Table of minimum optical phonon frequency, density of states near the Fermi level and volume per atom for crystals of space group Pm-3m

For each of 15 crystals of space group Pm-3m, the table gives the minimum optical phonon frequency, density of states near the Fermi level and volume per atom as calculated with r2SCAN in the unnamed code.

| crystal | min. optical phonon at Γ (cm⁻¹) | DOS within 0.2 eV of the Fermi level (states/eV per atom) | volume per atom (Å³) |
|---|---|---|---|
| Lu3PbS4 | 34 | 0.41 | 21.11 |
| GaCd3C | -33 | 0.35 | 19.63 |
| LaRh3B | 92 | 0.70 | 15.44 |
| Ti3InC | 171 | 0.63 | 15.15 |
| Ti3CdC | 162 | 0.66 | 15.06 |
| Cd3HgO4 | 78 | 0.10 | 13.38 |
| HfIn3N4 | 105 | 0.26 | 12.77 |
| Sc3HfN4 | 198 | 0.14 | 11.36 |
| Ti3InN4 | 144 | 0.46 | 10.36 |
| LaB6 | 191 | 0.13 | 10.23 |
| Ti4C3N | 293 | 0.20 | 9.95 |
| Ti3NbN4 | 195 | 0.43 | 9.83 |
| YB6 | 118 | 0.12 | 9.77 |
| Ti4CN3 | 278 | 0.37 | 9.62 |
| TaV3C4 | 191 | 0.53 | 9.58 |

The minimum optical phonon frequency is highest for Ti4C3N (293 cm⁻¹) and lowest for GaCd3C (-33 cm⁻¹). Crystals with a higher minimum optical phonon frequency mostly have a smaller volume per atom. Against this trend, Sc3HfN4 has a volume per atom of 11.36 Å³, which is larger than the 9.77 Å³ of YB6, although its minimum optical phonon frequency of 198 cm⁻¹ is higher than the 118 cm⁻¹ of YB6. The mean minimum optical phonon frequency is 207 cm⁻¹ for the 6 crystals that contain titanium and 108 cm⁻¹ for all other crystals in the table.

Where the table shows a negative frequency, I read it as an imaginary one. It tells me that the structure, as built, is not stable.